For 9 crystals that contain zinc, maximum zone-centre phonon frequency without LO shift and Fermi velocity were calculated with PBE in Quantum ESPRESSO and are tabulated below.

```
crystal,structure,"max. phonon at Γ, no LO shift (cm⁻¹)",mean Fermi velocity (×10⁵ m/s)
ZnAg3,Cu3Au type,162.8,12.36
ZnAg3,Cmmm,182.7,10.48
ZnPt,P4/mmm,193.4,10.84
ZnPtSn2,P-3m1,203.5,8.58
ZnPtGe2,P-3m1,226.0,7.50
ZnGa2Pt,P-3m1,229.1,8.27
Zn3Mo,Cu3Au type,242.7,4.72
ScZnAlPd,F-43m,251.1,5.34
LiZn2Ir,Heusler,371.1,8.84
```

- Values of maximum zone-centre phonon frequency without LO shift run from 162.8 cm⁻¹ (ZnAg3 (Cu3Au type)) up to 371.1 cm⁻¹ (LiZn2Ir).
- Broadly, a crystal with a higher maximum zone-centre phonon frequency without LO shift has a lower Fermi velocity.
- An exception: LiZn2Ir has the higher maximum zone-centre phonon frequency without LO shift (371.1 cm⁻¹ against 226.0 cm⁻¹ for ZnPtGe2) but a higher Fermi velocity (8.84 ×10⁵ m/s against 7.50 ×10⁵ m/s).